## Results for crystals of space group Cmmm that contain rhenium: maximum zone-centre phonon frequency without LO shift and mean nearest-neighbour distance

The table lists the maximum zone-centre phonon frequency without LO shift and mean nearest-neighbour distance of 12 crystals of space group Cmmm that contain rhenium, calculated with PET-OMat-S in UPET.

```
crystal    max. phonon at Γ, no LO shift (cm⁻¹)  mean nearest-neighbour distance (Å)
TaRe                                     195.58                               2.7484
NbRe                                     229.39                               2.7684
TiRe                                     253.87                               2.6558
VRe3                                     259.61                               2.6148
YRh2ReSi2                                436.90                               2.5536
YOs2ReSi2                                438.04                               2.5797
YFe2ReSi2                                448.47                               2.4983
YIr2ReSi2                                456.56                               2.5697
ReW2S6O3                                 629.02                               2.1364
AlRe2B2                                  739.05                               2.1291
Re2MoO9                                  764.47                               1.8937
Re3MoO12                                 880.84                               1.8900
```

The maximum zone-centre phonon frequency without LO shift is highest for Re3MoO12 and lowest for TaRe, with values of 880.84 cm⁻¹ and 195.58 cm⁻¹. The maximum zone-centre phonon frequency without LO shift mostly runs against the mean nearest-neighbour distance. A crystal whose mean nearest-neighbour distance is larger usually has a lower maximum zone-centre phonon frequency without LO shift. The tendency does not hold for NbRe and TaRe. With a mean nearest-neighbour distance of 2.7684 Å against 2.7484 Å, NbRe still has a maximum zone-centre phonon frequency without LO shift of 229.39 cm⁻¹, which is higher than the 195.58 cm⁻¹ of TaRe. Averaged over the 3 crystals that contain oxygen, the maximum zone-centre phonon frequency without LO shift is 758.11 cm⁻¹. For the rest it is 384.16 cm⁻¹.